Below are the density, band gap and volume per atom for 7 crystals of three elements, calculated with HSE06 as implemented in VASP 6.6.1. The mean atomic mass given in the table is derived from the formula alone.

<table>
<tr><th>crystal</th><th>density (g/cm³)</th><th>band gap (eV)</th><th>volume per atom (Å³)</th><th>mean atomic mass (u)</th></tr>
<tr><td>Na5LiSb2 (P4/mmm)</td><td>3.00</td><td>1.1</td><td>25.275</td><td>45.7</td></tr>
<tr><td>SiSn3O8 (P3)</td><td>3.23</td><td>4.2</td><td>21.931</td><td>42.7</td></tr>
<tr><td>NaBeSb (P6_3/mmc)</td><td>3.68</td><td>1.5</td><td>23.125</td><td>51.3</td></tr>
<tr><td>Al5InN6 (P3m1)</td><td>4.14</td><td>2.7</td><td>11.163</td><td>27.8</td></tr>
<tr><td>Ba2SO (P-3m1)</td><td>5.20</td><td>3.2</td><td>25.759</td><td>80.7</td></tr>
<tr><td>Ga2TeSe (Ima2)</td><td>5.52</td><td>0.5</td><td>26.024</td><td>86.5</td></tr>
<tr><td>KTlO (C2/m)</td><td>6.00</td><td>1.9</td><td>23.948</td><td>86.5</td></tr>
</table>

On the whole, a higher mean atomic mass goes along with a larger volume per atom in this set. This does not hold for KTlO and Ba2SO: the mean atomic mass of KTlO is higher (86.5 u compared with 80.7 u), but its volume per atom is smaller, 23.948 Å³ against 25.759 Å³. Of all the entries, Ga2TeSe shows the largest volume per atom (26.024 Å³) and Al5InN6 the smallest (11.163 Å³).